# Computed density of states near the Fermi level and Fermi velocity for a set of crystals of three elements

Listed here are 15 crystals of three elements together with their density of states near the Fermi level and Fermi velocity, as calculated in VASP at the rVV10 level. The crystal structures were relaxed beforehand with PBEsol. Mean atomic masses are taken from the chemical formula rather than from the calculations.

| crystal | structure | DOS within 0.2 eV of the Fermi level (states/eV per atom) | mean Fermi velocity (×10⁵ m/s) | mean atomic mass (u) |
|---|---|---|---|---|
| AlHgO2 | R-3m | 0.4 | 3.59 | 64.89 |
| Fe2CoNi | Heusler | 1.5 | 1.92 | 57.33 |
| TiCu2Au | P4/mmm | 0.8 | 2.65 | 92.98 |
| MnFe2Co | Cmmm | 1.4 | 2.49 | 56.39 |
| MnCoPd2 | C2/m | 1.0 | 2.83 | 81.68 |
| BaMnAu2 | P4/mmm | 0.6 | 4.76 | 146.55 |
| MnAl2Co | P4/mmm | 0.6 | 3.19 | 41.96 |
| MnAl2Ir | P4/mmm | 0.5 | 4.34 | 75.28 |
| Al2CuRh | P4/mmm | 0.3 | 7.11 | 55.10 |
| MnAl2Ni | P4/mmm | 0.5 | 3.70 | 41.90 |
| CuAuO2 | R-3m | 0.5 | 3.37 | 73.13 |
| Ni2AsP | P-6m2 | 0.5 | 5.61 | 55.82 |
| MnCoNi2 | C2/m | 1.4 | 2.27 | 57.81 |
| LaNi2Si | R-3m | 0.7 | 4.24 | 71.10 |
| Mn2CdSi | P4/mmm | 0.5 | 3.98 | 62.59 |

As a rule, though not always, a higher density of states near the Fermi level comes with a lower Fermi velocity. BaMnAu2 and AlHgO2 run against this trend. The density of states near the Fermi level of BaMnAu2 is higher (0.6 states/eV per atom versus 0.4 states/eV per atom), while its Fermi velocity is higher (4.76 ×10⁵ m/s versus 3.59 ×10⁵ m/s).